## Crystals that contain indium and their mean nearest-neighbour distance and Debye temperature

All entries are calculated values: the mean nearest-neighbour distance and Debye temperature of 10 crystals that contain indium, computed with PBE using VASP 6.6.1.

```
crystal              mean nearest-neighbour distance (Å)  elastic Debye temperature (K)
Sc3In2N5 (R-3m)                                    2.279                            616
ScAlIn2N4 (P2/m)                                   2.206                            596
AlIn2Cu3O6 (C2/m)                                  1.920                            399
LaIn2N3 (P-3m1)                                    2.441                            367
NaInF4 (R-3m)                                      2.209                            324
Al2InAs3 (P3m1)                                    2.507                            318
Al2InAs3 (Cmc2_1)                                  2.510                            315
GaIn3SbP3 (R3m)                                    2.529                            271
In4Sb3P (P-43m)                                    2.727                            204
InPt2 (cubic Laves)                                2.854                            178
```

Debye temperature and mean nearest-neighbour distance are negatively correlated in this set: crystals whose Debye temperature is higher mostly have a smaller mean nearest-neighbour distance. This does not apply to every pair. Sc3In2N5 has a higher Debye temperature than AlIn2Cu3O6 (616 K and 399 K) and nevertheless a larger mean nearest-neighbour distance (2.279 Å and 1.920 Å).